**Results for crystals that contain nitrogen: band gaps**

For 16 crystals that contain nitrogen we calculated band gaps with WC, using Elk, and collected the results in the table. All structures used here come from a prior relaxation with r2SCAN. The column for mean atomic mass is taken from the formula, not from the calculations.

| crystal | structure | mean atomic mass (u) | band gap (eV) |
|---|---|---|---|
| BN | wurtzite | 12.4 | 5.029 |
| MgGeN2 | R-3m | 31.2 | 2.414 |
| ZnSiN2 | R-3m | 30.4 | 2.238 |
| InAlN2 | P-4m2 | 42.5 | 1.088 |
| MgScNO | P4/mmm | 24.8 | 0.807 |
| RbTiCuN2 | P-4m2 | 45.0 | 0.757 |
| ZnGeN2 | R-3m | 41.5 | 0.755 |
| ZnSnN2 | R-3m | 53.0 | 0.667 |
| Ti2N2O | I4/mmm | 27.9 | 0.584 |
| ScInN2 | P4/mmm | 46.9 | 0.447 |
| Sc3InN4 | Pm-3m | 38.2 | 0.427 |
| TiTaN2 | Imm2 | 64.2 | 0.000 |
| TaNbN2 | Imm2 | 75.5 | 0.000 |
| Nb6CN2 | P-3m1 | 66.4 | 0.000 |
| ZrHfN | Cmmm | 94.6 | 0.000 |
| NbMoN2 | P-3m1 | 54.2 | 0.000 |

The band gap drops steadily along ZnSiN2 2.238 eV, ZnGeN2 0.755 eV, ZnSnN2 0.667 eV, where a single element is replaced by the next one down its group. In most pairs, the crystal with the higher mean atomic mass has the smaller band gap. InAlN2 and Ti2N2O go against this. The mean atomic mass is 42.5 u for InAlN2 and 27.9 u for Ti2N2O, while the band gap is 1.088 eV for InAlN2 and 0.584 eV for Ti2N2O, so InAlN2 has the larger band gap despite its higher mean atomic mass. Of the crystals in the table, 3 contain niobium. Their mean band gap is 0.000 eV, and that of the others is 1.170 eV.